For 6 crystals that contain rhodium, the volume per atom and density of states near the Fermi level given here were calculated with PW91, using Quantum ESPRESSO 7.5. The mean atomic mass follows from the formula, so it is not a calculated result.

```
crystal   structure  mean atomic mass (u)  volume per atom (Å³)  DOS within 0.2 eV of the Fermi level (states/eV per atom)
InRh      CsCl type                108.86                 16.91                                                      0.586
LaRhSi3        I4mm                 65.22                 18.22                                                      0.363
Li2InRh       F-43m                 57.90                 15.78                                                      0.369
LiRh2Si2     P4/mbm                 53.79                 13.71                                                      0.239
Li2GaRh       F-43m                 46.63                 13.50                                                      0.339
Li2AlRh       F-43m                 35.94                 13.53                                                      0.337
```

As a rule, though with some exceptions, the crystals with the higher mean atomic masses also have the larger volumes per atom. InRh goes against this trend. Its mean atomic mass is higher than that of LaRhSi3, 108.86 u against 65.22 u. Yet its volume per atom is smaller, 16.91 Å³ against 18.22 Å³. The series Li2AlRh 13.53 Å³, Li2GaRh 13.50 Å³, Li2InRh 15.78 Å³ replaces one element by the next heavier one in its group, yet the volume per atom does not change in one direction throughout. LaRhSi3 shows the largest volume per atom in the table (18.22 Å³), while the smallest belongs to Li2GaRh (13.50 Å³).